Calculated density of states near the Fermi level and work function of films that contain silver

Each row of the table below is one of 11 films that contain silver. The columns give the density of states near the Fermi level and work function, which we calculated with PBEsol in VASP 6.6.1.

| crystal | crystal structure | film | DOS within 0.2 eV of the Fermi level (states/eV per atom) | work function (eV) |
|---|---|---|---|---|
| AcLaAg2(111) | – | 9 Å, Ag at the surface | 1.4 | 3.15 |
| LaAg2(110) | Imma | 8.0 Å | 0.9 | 3.35 |
| TiAg(100) | P4/nmm | 10.1 Å | 0.8 | 3.72 |
| MgNi2Ag2(100) | – | 8 Å, Mg at the surface | 0.7 | 3.77 |
| Al5Cu3Ag2(010) | C2/m | 4.1 Å | 0.5 | 4.51 |
| MgAg3(111) | – | 7 Å, Mg at the surface | 0.4 | 4.32 |
| NiAg2Sn(100) | P4/nmm | 8.3 Å | 0.4 | 4.46 |
| ZnAl2AgPd2(110) | – | 8 Å, Ag at the surface | 0.4 | 4.43 |
| In6CuAg(110) | C2/m | 7.8 Å | 0.4 | 4.10 |
| AgAu(11-20) | – | 9 Å, Ag at the surface | 0.3 | 4.69 |
| LiAg2(001) | P2/m | 20.7 Å | 0.3 | 4.00 |

When we sorted the crystals by density of states near the Fermi level, the work function mostly went the other way: where the density of states near the Fermi level was higher, the work function was usually smaller. Not all crystals followed this. Compared with LiAg2(001), Al5Cu3Ag2(010) had a higher density of states near the Fermi level, 0.5 states/eV per atom against 0.3 states/eV per atom, and still a larger work function, 4.51 eV against 4.00 eV.